This table contains 13 crystals of space group Cm that contain phosphorus. Their formation energy, effective hole mass and lattice parameter b were not taken from experiment but calculated with LDA in SIESTA 5.4.2. No calculation is required for the mean atomic mass, which is fixed by the formula. Calculations of this kind do not show whether all of these crystals can be made. Some of them exist only on paper.

| crystal | mean atomic mass (u) | formation energy (eV/atom) | hole mass (mₑ) | b (Å) |
|---|---|---|---|---|
| B4P3N | 18.8 | −0.445 | 0.358 | 3.033 |
| Al3GaIn2P6 | 47.2 | −0.420 | 0.336 | 3.939 |
| AlIn2AsP2 | 65.6 | −0.327 | 0.177 | 4.085 |
| AlGa4Sb2As2P | 73.0 | −0.262 | 0.102 | 4.084 |
| Ga4As3P | 66.8 | −0.333 | 0.130 | 3.935 |
| Al2GaIn5As2P6 | 64.6 | −0.289 | 0.161 | 4.062 |
| Al2Ga2InP5 | 46.3 | −0.430 | 0.271 | 3.902 |
| Ga4In2As3P3 | 68.9 | −0.294 | 0.104 | 4.008 |
| Al5As3P2 | 42.2 | −0.534 | 0.285 | 3.938 |
| Al2In4As3P3 | 69.2 | −0.315 | 0.141 | 4.121 |
| AlGa4Sb2AsP2 | 68.6 | −0.270 | 0.131 | 4.052 |
| AlGa4Sb2P3 | 64.2 | −0.281 | 0.156 | 4.021 |
| Al2PN | 24.7 | −1.045 | 0.429 | 3.442 |

The mean atomic mass and the effective hole mass largely run in opposite directions: the larger the effective hole mass, the lower the mean atomic mass in most cases. An exception to this tendency is AlIn2AsP2: its effective hole mass is larger than that of AlGa4Sb2P3 (0.177 mₑ against 0.156 mₑ), yet its mean atomic mass is higher (65.6 u against 64.2 u). An additional exception is observed when Al2In4As3P3 is compared with Ga4As3P. The effective hole mass of Al2In4As3P3 is larger (0.141 mₑ against 0.130 mₑ), whereas its mean atomic mass (69.2 u) is higher than that of Ga4As3P (66.8 u).